### Computed density, transverse speed of sound and longitudinal speed of sound for crystals that contain ruthenium

Below are 11 crystals that contain ruthenium. The density, transverse speed of sound and longitudinal speed of sound in the table come from SevenNet-l3i5 calculations run in SevenNet. The mean atomic mass column needs no calculation, since it is fixed by the formula.

```
crystal,structure,mean atomic mass (u),density (g/cm³),transverse speed of sound (km/s),longitudinal speed of sound (km/s)
Ta2CoRu,P4/mmm,130,14.348,1.33,4.5
PtRu5,R32,117,13.619,2.29,5.3
GaRu3,P6_3/mmc,93,10.978,0.99,4.9
Co2NiRu2,R3m,76,10.104,2.76,5.1
TiIrRu2Si4,Pm,69,8.452,2.45,5.6
Ru5Si4Ge,R-3m,69,8.838,2.53,6.2
Al6NiRh3IrRu,Fmmm,69,8.511,2.58,5.6
Fe2NiRu,P2/m,68,9.379,2.57,5.9
V2FeRu,P4/mmm,65,8.419,2.50,6.4
Al6NiRh2Ru3,Immm,61,7.571,2.93,6.2
Al5CuRu,P-6m2,43,4.747,2.61,5.8
```

There is a tendency for the mean atomic mass to be lower where the transverse speed of sound is higher. Compare Co2NiRu2 with V2FeRu: at 2.76 km/s against 2.50 km/s, the transverse speed of sound of Co2NiRu2 is higher, while its mean atomic mass of 76 u is higher than the 65 u of V2FeRu. The extremes of the transverse speed of sound are Al6NiRh2Ru3 at 2.93 km/s and GaRu3 at 0.99 km/s.